### Calculated elastic constant C44 and density of states near the Fermi level of crystals of space group P6/mmm

This table summarises the elastic constant C44 and density of states near the Fermi level of 16 crystals of space group P6/mmm. The values are not measured but were calculated with r2SCAN in VASP.

| crystal | C44 (GPa) | DOS within 0.2 eV of the Fermi level (states/eV per atom) |
|---|---|---|
| ZrB2 | 257.11 | 0.1 |
| AlB2 | 46.91 | 0.1 |
| TiB2 | 263.55 | 0.1 |
| ScNbB4 | 246.18 | 0.2 |
| TiNbB4 | 254.21 | 0.2 |
| ScB2 | 188.16 | 0.3 |
| YB2 | 166.94 | 0.3 |
| RhPb | 49.50 | 0.3 |
| YGa2 | 59.48 | 0.4 |
| VB2 | 231.81 | 0.4 |
| MnB2 | 85.67 | 0.4 |
| SrSn2 | 15.82 | 0.4 |
| SrIn2 | 26.42 | 0.5 |
| SrHg2 | 13.17 | 0.6 |
| LaAg2 | 19.76 | 0.8 |
| Zr | 41.51 | 0.9 |

The elastic constant C44 is highest for TiB2, at 263.55 GPa, and lowest for SrHg2, at 13.17 GPa. Crystals with a higher elastic constant C44 tend, on the whole, to have a lower density of states near the Fermi level. VB2 departs from this tendency. Its elastic constant C44 is higher than that of AlB2 (231.81 GPa against 46.91 GPa), yet its density of states near the Fermi level is higher (0.4 states/eV per atom against 0.1 states/eV per atom). The comparison of Zr with SrSn2 likewise departs from the trend. Here Zr exhibits the higher elastic constant C44 (41.51 GPa versus 15.82 GPa), yet its density of states near the Fermi level of 0.9 states/eV per atom is higher than the 0.4 states/eV per atom found for SrSn2. Separating out the 9 crystals that contain boron gives a mean elastic constant C44 of 193.39 GPa for this group and 32.24 GPa for the others.